### Computed density of states near the Fermi level and surface energy for films that contain barium

Here are the density of states near the Fermi level and surface energy of 13 films that contain barium. None of these values is taken from experiment: each comes from my own PBE calculation in the unnamed plane-wave code.

```
crystal            crystal structure    film  DOS within 0.2 eV of the Fermi level (states/eV per atom)  surface energy (J/m²)
BaCa5(100)                      C2/m   9.8 Å                                                      1.563                  0.421
Ba2YCu3O6(101)                P4/mmm   3.7 Å                                                      1.031                  0.741
BaCu(10-10)                 P6_3/mmc   7.7 Å                                                      0.821                  0.569
BaPd2BiSb(010)                  Pmm2   7.3 Å                                                      0.818                  0.619
Ba3Al2Si2(010)                  Immm  12.8 Å                                                      0.670                  0.726
BaAu2PbO4(010)                  C2/m   5.7 Å                                                      0.601                  0.335
Ba2PdO3(100)                    Immm   5.8 Å                                                      0.522                  1.140
Ba2TiMnSb4(100)                I-4m2   4.4 Å                                                      0.507                  0.576
Ba2N(11-20)                     R-3m  10.1 Å                                                      0.451                  0.264
Ba2AuPtAs2(11-20)              P-6m2   4.5 Å                                                      0.449                  0.562
BaCaGa4P4(11-20)               P-3m1   5.9 Å                                                      0.399                  0.756
BaSi2(11-20)               CdI2 type   8.2 Å                                                      0.395                  0.473
BaSrCuO3(100)                   Pmmn   7.4 Å                                                      0.219                  0.942
```

In this table BaCa5(100) has the highest density of states near the Fermi level, 1.563 states/eV per atom, and BaSrCuO3(100) the lowest, 0.219 states/eV per atom. The density of states near the Fermi level and the surface energy do not appear to be related in any clear way here.